Crystals of space group Pmmm: Young's modulus and effective hole mass

Below are the Young's modulus and effective hole mass of 19 crystals of space group Pmmm. None of these values is measured: each was calculated with PBEsol, using VASP.

| crystal | Young's modulus (GPa) | hole mass (mₑ) |
|---|---|---|
| BaSrHfTiO6 | 270 | 1.189 |
| TiSiO4 | 351 | 1.974 |
| HfGeSn2O8 | 248 | 1.747 |
| Si3GeO8 | 458 | 1.253 |
| SnSiO4 | 292 | 1.610 |
| YScInN3 | 283 | 0.445 |
| YSc3In2N6 | 298 | 0.494 |
| YSc2GaN4 | 291 | 0.347 |
| Sc2AlGaN4 | 377 | 0.278 |
| Si3SnO8 | 387 | 1.357 |
| HfSi2GeO8 | 348 | 1.796 |
| Sc2AlInN4 | 353 | 0.366 |
| ZrHf2SnO8 | 256 | 1.796 |
| CsPbIBrCl | 23 | 0.140 |
| KMgHBr2 | 44 | 1.484 |
| Ti2GeSnO8 | 272 | 1.628 |
| Y2InN3 | 269 | 0.306 |
| Ti2SiSnO8 | 287 | 1.865 |
| Y3ScIn2N6 | 284 | 0.259 |

In this table there is no clear relation between the effective hole mass and the Young's modulus.